Below are the elastic constant C13, minimum optical phonon frequency and Debye temperature of 15 crystals of space group P-62m. The calculations used MACE-MPA-0 as implemented in MACE 0.3.16.

```
crystal      C13 (GPa)  min. optical phonon at Γ (cm⁻¹)  elastic Debye temperature (K)
InAg5             47.6                             57.1                         191.68
Sc6VTe2           48.0                             77.2                         285.98
Ta2VN3           315.3                             69.8                         303.32
GaFe6Ge2         129.3                             31.8                         309.30
Cu2Si             80.5                             78.7                         311.66
Y3TiO6            65.3                            100.3                         325.09
Zr3Al3Cu2Pd       92.9                            101.6                         375.30
Zr3Al3NiCu2      100.2                            110.2                         398.98
TiNiGe           134.6                             96.8                         449.67
Nb6As5P          122.4                            113.7                         472.24
TiNbGe           135.5                            124.9                         476.91
TaW2N3           290.8                            115.5                         509.20
TiNiSi           144.4                            131.0                         522.50
TaNb5N6          248.2                            163.7                         655.45
VFeB             155.9                            136.5                         681.13
```

Of all entries, TaNb5N6 has the highest minimum optical phonon frequency (163.7 cm⁻¹) and GaFe6Ge2 the lowest minimum optical phonon frequency (31.8 cm⁻¹). There is a tendency for the minimum optical phonon frequency to be higher when the Debye temperature is higher. GaFe6Ge2 and Sc6VTe2 go against this tendency. GaFe6Ge2 has the higher Debye temperature (309.30 K against 285.98 K), yet its minimum optical phonon frequency is lower: 31.8 cm⁻¹ against 77.2 cm⁻¹.